Below are the outward shift of the neighbours and defect formation energy of 10 gallium vacancies. The values come from PET-OMat-S calculations done in UPET, not from measurement.

\begin{tabular}{lrrrr}
\hline
crystal & crystal structure & defect & mean outward shift of neighbours (Å) & defect formation energy (eV) \\
\hline
Ga2AsP & P-4m2 & Ga vacancy, cell of 31 atoms & -0.20 & 3.44 \\
Ga5InP6 & Cm & Ga vacancy (site 3 of 3), cell of 35 atoms & -0.14 & 4.17 \\
GaAl3N4 & P-43m & Ga vacancy, cell of 31 atoms & 0.15 & 7.35 \\
Sc2GaN3 & P3m1 & Ga vacancy (site 1 of 2), cell of 35 atoms & 0.49 & 6.07 \\
Ga6PN5 & P3m1 & Ga vacancy (site 6 of 6), cell of 35 atoms & 0.29 & 4.69 \\
Ga2CS & R3m & Ga vacancy (3-fold site), cell of 27 atoms & 0.27 & 4.71 \\
GaRu & CsCl type & Ga vacancy, cell of 31 atoms & 0.01 & 2.42 \\
Cr2GaC & P6\_3/mmc & Ga vacancy, cell of 31 atoms & 0.00 & 1.96 \\
GaIn2SbAs2 & P3m1 & Ga vacancy (next to 1 As and 3 Sb), cell of 47 atoms & -0.24 & 2.10 \\
GaBO3 & R-3c & Ga vacancy, cell of 39 atoms & 0.16 & 9.27 \\
\hline
\end{tabular}

The Ga vacancy in GaBO3 has the highest defect formation energy in the table, 9.27 eV, and the Ga vacancy in Cr2GaC the lowest, 1.96 eV. As a rule, the outward shift of the neighbours tends to be larger where the defect formation energy is higher. Compare the Ga vacancy in GaAl3N4 and the Ga vacancy in Ga6PN5: the Ga vacancy in GaAl3N4 has a higher defect formation energy, 7.35 eV against 4.69 eV, and still its outward shift of the neighbours of 0.15 Å is smaller than the 0.29 Å of the Ga vacancy in Ga6PN5.

The defects are neutral, and their energies are for atoms exchanged with the pure elements.